## Formation energy and elastic constant C12 for a set of crystals that contain indium

For 8 crystals that contain indium, the formation energy and elastic constant C12 below were calculated with PET-OMAD-S in UPET. Calculations of this kind do not show whether all of these crystals can be made, and some exist only on paper.

```
crystal	formation energy (eV/atom)	C12 (GPa)
YIn3 (Cu3Au type)	-0.49	43.5
InAuSb2 (P3m1)	0.12	47.1
Na2InCuP2 (P-4m2)	-0.27	32.9
Al2GaIn2As5 (R3m)	-0.29	39.8
AlInS3 (R-3)	-0.83	68.3
AlGa2In2P5 (I-4m2)	-0.34	32.1
In4PN3 (P-43m)	0.06	90.2
LiIn5Se8 (F-43m)	-0.59	43.7
```

Sorting by formation energy does not sort the crystals by elastic constant C12 in any clear way.